The table below lists the defect formation energy, gap between filled and empty levels and maximum shift of a host atom of 8 point defects in crystals that contain sulfur, calculated with r2SCAN+rVV10 in the unnamed plane-wave code.

\begin{tabular}{lrrrrr}
\hline
crystal & crystal structure & defect & defect formation energy (eV) & gap between filled and empty levels (eV) & max. shift of a host atom (Å) \\
\hline
Ga8Se5S3 & P3m1 & Ga interstitial, cell of 49 atoms & 2.1 & 0.00 & 0.29 \\
GeSb2S4 & R3m & Ge-on-Sb antisite (site 1 of 2), cell of 28 atoms & -0.1 & 0.00 & 0.38 \\
Mn2Ga2S5 & P-3m1 & Ga vacancy, cell of 35 atoms & 2.5 & 0.00 & 0.24 \\
Ge2Sn2Se3S & Pm & Ge vacancy (site 2 of 4), cell of 31 atoms & 1.4 & 0.10 & 0.57 \\
Ge4TeSe2S & Pm & Se vacancy (site 2 of 2), cell of 31 atoms & 2.6 & 0.44 & 0.54 \\
CrPS4 & C2/m & P-on-Cr antisite, cell of 36 atoms & 3.2 & 1.02 & 0.12 \\
PtSnS4 & P2/m & S-on-Pt antisite, cell of 24 atoms & 3.0 & 1.09 & 0.23 \\
HfSn2SeS5 & P3m1 & S-on-Se antisite, cell of 36 atoms & -0.3 & 1.22 & 0.03 \\
\hline
\end{tabular}

At the top of the defect formation energy range sits the P-on-Cr antisite in CrPS4 with 3.2 eV. At the bottom is the S-on-Se antisite in HfSn2SeS5 with −0.3 eV. No clear relation between defect formation energy and gap between filled and empty levels shows up in this table. The defects are neutral, and their energies are for atoms exchanged with the pure elements.